# Calculated density and band gap of crystals that contain oxygen

Given below are density and band gap of 7 crystals that contain oxygen, as calculated with LDA using VASP.

| crystal | density (g/cm³) | band gap (eV) |
|---|---|---|
| Lu2MnAlO6 (P4/mmm) | 9.173 | 0.00 |
| BiSbO4 (P-4m2) | 8.848 | 0.00 |
| SrCaPb2O6 (P4/mmm) | 7.279 | 0.00 |
| La2O3 (R-3) | 6.013 | 3.44 |
| VAuC2O6 (R-3) | 5.977 | 0.00 |
| LuScV2O8 (I-4m2) | 5.259 | 2.69 |
| KScO2 (R-3m) | 3.704 | 3.51 |

Of all entries, Lu2MnAlO6 has the highest density (9.173 g/cm³) and KScO2 the lowest (3.704 g/cm³). Where the density is higher, the band gap is usually smaller. Against this trend, the band gap of La2O3 (3.44 eV) is larger than that of VAuC2O6 (0.00 eV), even though the density of La2O3 (6.013 g/cm³) is higher than that of VAuC2O6 (5.977 g/cm³). La2O3 and VAuC2O6 have nearly the same density (6.013 g/cm³ and 5.977 g/cm³), but their band gap differs clearly: 3.44 eV against 0.00 eV.